Computed elastic constant C11 and elastic constant C12: crystals of space group P-6m2

For 11 crystals of space group P-6m2, the elastic constant C11 and elastic constant C12 were calculated with SevenNet-0. The calculations were run in SevenNet 0.13.0, and the results are collected in the table. The mean atomic mass is not a calculated result but follows from the formula.

| crystal | C11 (GPa) | mean atomic mass (u) | C12 (GPa) |
|---|---|---|---|
| Sc4HgPb | 89 | 97.94 | 77 |
| MgPbSeS | 71 | 85.63 | 50 |
| AlW2N3 | 445 | 72.78 | 295 |
| Sc4ZnPb | 64 | 75.40 | 82 |
| TiTaCu2 | 128 | 88.98 | 155 |
| Sc4CdPb | 82 | 83.24 | 69 |
| ScAlBi2O6 | 181 | 58.59 | 142 |
| Zr4ZnGeC2 | 179 | 65.87 | 86 |
| HfTiN2 | 417 | 63.59 | 197 |
| Ta2SeC | 352 | 113.22 | 201 |
| Al5CuAg | 106 | 43.76 | 70 |

- In general, the elastic constant C12 is higher where the elastic constant C11 is higher.
- An exception is found for Sc4CdPb and Sc4ZnPb: the elastic constant C11 of Sc4CdPb is higher (82 GPa against 64 GPa), yet its elastic constant C12 is lower (69 GPa against 82 GPa).
- Down the group, the elastic constant C11 is found to increase at each step (Sc4ZnPb 64 GPa, Sc4CdPb 82 GPa, Sc4HgPb 89 GPa).
- Of all crystals in the table, Sc4ZnPb has the lowest elastic constant C11 (64 GPa) and AlW2N3 the highest (445 GPa).
- Among the listed crystals, 4 contain lead. Their mean elastic constant C11 is 76 GPa, against 258 GPa for the others.